## Calculated effective hole mass and effective electron mass of crystals that contain nitrogen

Below are calculated values of effective hole mass and effective electron mass for 9 crystals that contain nitrogen. The calculations used LDA in CP2K 2026.2. rev-vdW-DF2 was used for the preceding structure relaxation. The mean atomic mass needs no calculation. The formula fixes it. These results do not settle whether each crystal can be made. Some are purely theoretical.

```
crystal,structure,hole mass (mₑ),electron mass (mₑ),mean atomic mass (u)
AlGa2B3N6,R3,1.17,0.50,23.6
ScBN2,P3m1,1.08,0.99,20.9
AlBN2,P3m1,0.99,0.48,16.5
B2SbN3,P-3m1,0.58,0.39,30.9
Al2GaBN4,P3m1,0.51,0.93,23.8
B6AsN5,R32,0.44,0.73,17.5
InBN2,Pmmn,0.31,0.25,38.4
Y2GaBN4,Pmm2,0.27,0.19,39.3
SiH5CBrN2Cl2,Pmm2,0.22,0.28,18.7
```

The largest effective hole mass here is 1.17 mₑ, for AlGa2B3N6. The smallest is 0.22 mₑ, for SiH5CBrN2Cl2. In this table, the effective electron mass tends to be larger where the effective hole mass is larger.

Compare AlGa2B3N6 with Al2GaBN4. The effective hole mass of AlGa2B3N6 is larger, at 1.17 mₑ versus 0.51 mₑ. Its effective electron mass, at 0.50 mₑ versus 0.93 mₑ, is smaller all the same. Split the table into the 3 crystals that contain aluminium and the rest. The mean effective hole mass is 0.89 mₑ for the first group and 0.48 mₑ for the second.